## Transverse speed of sound, elastic constant C11, elastic constant C12 and longitudinal speed of sound of crystals of two elements

The table lists the transverse speed of sound, elastic constant C11, elastic constant C12 and longitudinal speed of sound of 18 crystals of two elements, all calculated with SevenNet-l3i5 in SevenNet.

```
crystal     structure  transverse speed of sound (km/s)  C11 (GPa)  C12 (GPa)  longitudinal speed of sound (km/s)
CuO          P4_2/mmc                              1.94        196         70                               5.343
CdS          wurtzite                              1.81         74         46                               4.002
CuCl         wurtzite                              1.53         64         46                               3.908
CuIr        NiAs type                              2.17        419        230                               4.639
SrHg        CsCl type                              1.44         48         19                               2.582
ZrIr3      Cu3Au type                              2.43        382        219                               4.846
AlN       zinc blende                              5.93        286        165                              10.549
Zr3C2            R-3c                              3.41        273        132                               6.703
AuPt             R-3m                              1.43        269        162                               3.549
Ga2Au    antifluorite                              0.66         76         66                               2.830
SiSn        NiAs type                              1.53         51         42                               3.555
HfNb2     cubic Laves                              0.72        156        131                               3.796
TiN         rock salt                              5.12        510        181                               9.444
CdO       zinc blende                              1.78        112         94                               4.509
ZnO         rock salt                              3.01        228        144                               6.165
VIr3       Cu3Au type                              2.89        452        253                               5.334
TiZn3      Cu3Au type                              2.33        132         85                               4.720
Fe3Si           Pm-3n                              3.06        363         92                               6.157
```

On the whole, the longitudinal speed of sound grows with the transverse speed of sound: where the transverse speed of sound is higher, the longitudinal speed of sound is mostly higher too. Compare SrHg with HfNb2: the transverse speed of sound of SrHg, 1.44 km/s, exceeds that of HfNb2, 0.72 km/s, yet the longitudinal speed of sound of SrHg, 2.582 km/s, is lower than the 3.796 km/s of HfNb2.